This section collects maximum atomic spin moment and mean nearest-neighbour distance for 15 films with (0001) faces that contain cobalt. The values are results of PBEsol calculations carried out with VASP 6.6.1.

```
crystal          crystal structure                     film  max. spin moment of an atom (μB)  mean nearest-neighbour distance (Å)
GaCo3(0001)               P6_3/mmc                    4.0 Å                               1.6                               2.3986
Co(0001)                       hcp                   15.8 Å                               1.7                               2.4059
CoNi(0001)                       –   8 Å, Ni at the surface                               1.6                               2.4135
TaCo3(0001)                   R-3m                    4.1 Å                               1.0                               2.4166
Fe2Co3(0001)                     –  10 Å, Fe at the surface                               2.3                               2.4353
Co3Ir2(0001)                     –  10 Å, Ir at the surface                               1.7                               2.4365
FeCo(0001)                       –   8 Å, Fe at the surface                               2.4                               2.4391
FeCo2(0001)                  P-3m1                    6.1 Å                               2.4                               2.4404
CoNiRu(0001)                     –  12 Å, Ru at the surface                               1.3                               2.4471
Ta5Co9Ag6(0001)                  –  10 Å, Ag at the surface                               0.5                               2.4489
FeCoPt(0001)                     –  12 Å, Pt at the surface                               2.6                               2.4514
FeCoIr(0001)                     –  12 Å, Ir at the surface                               2.0                               2.4526
Co2Ru(0001)              CdI2 type                   12.2 Å                               1.5                               2.4730
Co2Cu3(0001)                     –  10 Å, Co at the surface                               1.7                               2.4985
CoIrRu(0001)                     –  13 Å, Co at the surface                               1.8                               2.5710
```

Of all entries, GaCo3(0001) shows the smallest mean nearest-neighbour distance, 2.3986 Å, and CoIrRu(0001) the largest, 2.5710 Å. Comparing the mean nearest-neighbour distance with the maximum atomic spin moment across the table reveals no consistent pattern. The mean nearest-neighbour distance is almost equal for Ta5Co9Ag6(0001) (2.4489 Å) and FeCoPt(0001) (2.4514 Å), whereas the maximum atomic spin moment is 0.5 μB for the former and 2.6 μB for the latter.